### Calculated linear thermal expansion coefficient at 300 K and lattice parameter a of crystals of the WC type

For 6 crystals of the WC type, the table reports the linear thermal expansion coefficient at 300 K and lattice parameter a. All entries come from PET-OMAD-S calculations that we run in UPET.

| crystal | linear thermal expansion at 300 K (×10⁻⁶/K) | a (Å) |
|---|---|---|
| ZrS | 7.36 | 3.41 |
| NbAs | 8.62 | 3.36 |
| NbP | 7.35 | 3.27 |
| NbN | 5.48 | 2.94 |
| WC | 3.69 | 2.90 |
| VN | 5.58 | 2.71 |

With 8.62 ×10⁻⁶/K, NbAs reaches the largest linear thermal expansion coefficient at 300 K of the set. WC marks the other end with 3.69 ×10⁻⁶/K. The linear thermal expansion coefficient at 300 K and the lattice parameter a follow a common trend: where the linear thermal expansion coefficient at 300 K is larger, the lattice parameter a is usually larger too. Compared with ZrS, NbAs has a larger linear thermal expansion coefficient at 300 K (8.62 ×10⁻⁶/K against 7.36 ×10⁻⁶/K), yet a smaller lattice parameter a (3.36 Å against 3.41 Å), contrary to the trend. Along the series NbN 5.48 ×10⁻⁶/K, NbP 7.35 ×10⁻⁶/K, NbAs 8.62 ×10⁻⁶/K, only one element changes, moving down a group, and the linear thermal expansion coefficient at 300 K rises at each step.